## Computed Young's modulus, elastic constant C12 and transverse speed of sound across crystals of four elements

The table below lists the Young's modulus, elastic constant C12 and transverse speed of sound of 9 crystals of four elements, all calculated with PBEsol in VASP.

```
crystal,structure,Young's modulus (GPa),C12 (GPa),transverse speed of sound (km/s)
CsGeI2Cl,P4/mmm,35,4.91,1.75
MgGaInSe4,R3m,43,37.18,1.80
GaIn5As3P3,P3m1,77,45.63,2.41
Ga2CuPSe2,I-4m2,93,34.76,2.64
InB2AsP2,P3m1,109,28.19,2.98
CaMg2SbN,P4/mmm,138,61.98,3.78
MgSc4ZnO8,F-43m,195,119.69,4.35
MgZnAl4O8,F-43m,260,155.66,5.00
Ti2NbCN2,P3m1,481,159.36,5.53
```

Of all the entries, Ti2NbCN2 reaches the highest elastic constant C12 and CsGeI2Cl the lowest elastic constant C12, at 159.36 GPa and 4.91 GPa respectively. Where the Young's modulus is higher, the elastic constant C12 is mostly higher too. Compared with MgGaInSe4, InB2AsP2 has the higher Young's modulus (109 GPa against 43 GPa). Even so, its elastic constant C12 is lower: 28.19 GPa against 37.18 GPa. Averaged over the 3 crystals that contain phosphorus, the elastic constant C12 is 36.19 GPa. For the remaining crystals the mean is 89.80 GPa.